### Mean nearest-neighbour distance, maximum zone-centre phonon frequency without LO shift and minimum optical phonon frequency computed for crystals that contain aluminium

The following data cover 11 crystals that contain aluminium. For each crystal they give the mean nearest-neighbour distance, maximum zone-centre phonon frequency without LO shift and minimum optical phonon frequency, calculated with PW91 in SIESTA.

\begin{tabular}{lrrr}
\hline
crystal & mean nearest-neighbour distance (Å) & max. phonon at Γ, no LO shift (cm⁻¹) & min. optical phonon at Γ (cm⁻¹) \\
\hline
Al2O3 (C2/m) & 1.8055 & 805 & 176.77 \\
AlInO3 (P6\_3/mmc) & 1.9644 & 748 & 94.34 \\
AlN (wurtzite) & 1.9053 & 706 & 236.68 \\
AlInO3 (R-3c) & 1.9676 & 693 & -114.52 \\
TiAlWC (R3m) & 2.2881 & 690 & 149.08 \\
ScAl2 (cubic Laves) & 2.8409 & 468 & 158.78 \\
Al2Ni (I4/mmm) & 2.5446 & 450 & 200.55 \\
LuAl2 (cubic Laves) & 2.8927 & 428 & 111.79 \\
TiAl3 (I4/mmm) & 2.7245 & 340 & 192.34 \\
TiAl2Ag (P4/mmm) & 2.8228 & 325 & 145.85 \\
AlIn3BiAs3 (Amm2) & 2.6695 & 286 & 18.54 \\
\hline
\end{tabular}

- Of the crystals listed, LuAl2 has the largest mean nearest-neighbour distance, at 2.8927 Å. The smallest mean nearest-neighbour distance belongs to Al2O3, at 1.8055 Å.
- The data show a tendency for the mean nearest-neighbour distance and the maximum zone-centre phonon frequency without LO shift to move in opposite directions. A crystal with a larger mean nearest-neighbour distance mostly has a lower maximum zone-centre phonon frequency without LO shift.
- ScAl2 runs against this tendency when compared with AlIn3BiAs3. Its mean nearest-neighbour distance is larger, with 2.8409 Å as opposed to 2.6695 Å. Its maximum zone-centre phonon frequency without LO shift, however, is higher, with 468 cm⁻¹ as opposed to 286 cm⁻¹.
- Another exception involves LuAl2 and TiAl2Ag. Here LuAl2 has a larger mean nearest-neighbour distance, 2.8927 Å versus 2.8228 Å. Its maximum zone-centre phonon frequency without LO shift of 428 cm⁻¹ is still higher than the 325 cm⁻¹ of TiAl2Ag.

In the table, a negative phonon frequency denotes an imaginary frequency. Such a frequency shows that the structure is not stable in this form.